# Zinc vacancies in crystals that contain selenium: defect formation energy and maximum gap near the Fermi level

Values for defect formation energy and maximum gap near the Fermi level of 9 zinc vacancies in crystals that contain selenium come from PBE calculations run in VASP.

| crystal | crystal structure | defect | defect formation energy (eV) | max. gap near the Fermi level (eV) |
|---|---|---|---|---|
| ZnAl2Se4 | I-4 | Zn vacancy, cell of 34 atoms | 3.279 | 1.9 |
| MgZnSe2 | P3m1 | Zn vacancy, cell of 35 atoms | 3.575 | 1.5 |
| Zn7HgSe2S6 | Cm | Zn vacancy (site 5 of 7), cell of 31 atoms | 3.321 | 1.3 |
| Zn4TeSeS2 | Pm | Zn vacancy (site 2 of 4), cell of 31 atoms | 2.759 | 1.3 |
| ZnSe | wurtzite | Zn vacancy, +2% biaxial strain in the (0001) plane, cell of 35 atoms | 1.913 | 1.2 |
| Zn2Cd2Te3Se | Pmm2 | Zn vacancy, cell of 31 atoms | 2.479 | 0.8 |
| Zn4Cd3HgSe8 | R3m | Zn vacancy (site 2 of 2), cell of 31 atoms | 3.035 | 0.5 |
| Zn2TeSe | P3m1 | Zn vacancy (site 5 of 6), cell of 35 atoms | 2.065 | 0.4 |
| ZnCr2Se4 | spinel | Zn vacancy, cell of 27 atoms | 1.585 | 0.3 |

Crystals with a larger maximum gap near the Fermi level mostly have a higher defect formation energy too. One exception is the Zn vacancy in ZnSe. Its maximum gap near the Fermi level is larger than that of the Zn vacancy in Zn4Cd3HgSe8 (1.2 eV vs 0.5 eV), but its defect formation energy is lower (1.913 eV vs 3.035 eV).

Energies refer to neutral defects, and the pure elements serve as the reservoir for exchanged atoms.